# Lattice parameter a and formation energy of crystals with the antifluorite structure

This table holds calculated values of lattice parameter a and formation energy for 18 crystals with the antifluorite structure. The calculations used MACE-MPA-0 and were run in MACE 0.3.16.

| crystal | a (Å) | formation energy (eV/atom) |
|---|---|---|
| Ir2N | 5.240 | 1.3435 |
| Ir2Sb | 6.037 | 0.1748 |
| Hg2Sn | 7.086 | 0.0713 |
| Be2Sn | 5.731 | 0.5407 |
| Hf2Ni | 6.206 | 0.0103 |
| In2Sn | 7.295 | 0.0562 |
| Al2Ru | 5.875 | -0.3455 |
| Ga2Cu | 5.854 | -0.1080 |
| Ti2Ni | 5.796 | 0.0323 |
| Ir2P | 5.550 | -0.4115 |
| Ca2Ge | 7.149 | -0.6058 |
| Zn2Ge | 6.035 | 0.0590 |
| Al2Cu | 5.787 | -0.1819 |
| Ni2Si | 5.332 | -0.4025 |
| Na2O | 5.590 | -1.3046 |
| Al2Ir | 5.889 | -0.7103 |
| Cd2Pt | 6.444 | -0.2439 |
| Rh2Sb | 6.025 | -0.3391 |

At the top of the formation energy range stands Ir2N with 1.3435 eV/atom. At the bottom stands Na2O with -1.3046 eV/atom. Sorting the crystals by formation energy gives no recognizable pattern in the lattice parameter a.